Computed electron affinity, ionisation energy, band gap and mean nearest-neighbour distance: single layers

Listed below are 14 single layers together with their electron affinity, ionisation energy, band gap and mean nearest-neighbour distance. All values were calculated with PW91 using SIESTA.

```
crystal     electron affinity (eV)  ionisation energy (eV)  band gap (eV)  mean nearest-neighbour distance (Å)
PbI2                         3.932                   6.534          2.601                               3.2864
PbBr2                        4.338                   7.147          2.809                               3.0914
YI3                          3.401                   6.394          2.993                               3.0375
PbCl2                        4.407                   7.490          3.083                               2.9558
CrMoGe2Te6                   4.795                   5.132          0.337                               2.6523
LuCl3                        2.979                   8.108          5.129                               2.6061
ZrPtSe4                      4.743                   5.560          0.817                               2.5999
TiSn2S6                      5.814                   6.346          0.531                               2.5301
ZrHfPtS6                     4.970                   6.283          1.313                               2.4809
ZrTiPtS6                     5.295                   6.195          0.900                               2.4585
HfPt2S6                      4.663                   6.176          1.513                               2.4450
WMoS4                        4.264                   5.936          1.672                               2.4258
PtS2                         4.589                   6.373          1.784                               2.4158
GaCl3                        4.117                   7.784          3.667                               2.4143
```

In general, the band gap is smaller where the electron affinity is larger. This does not hold for every pair. PbCl2 has a larger electron affinity than PbI2 (4.407 eV against 3.932 eV), but a larger band gap (3.083 eV against 2.601 eV). The electron affinity of TiSn2S6, 5.814 eV, is the largest value in the table. At the other end, 2.979 eV is obtained for LuCl3.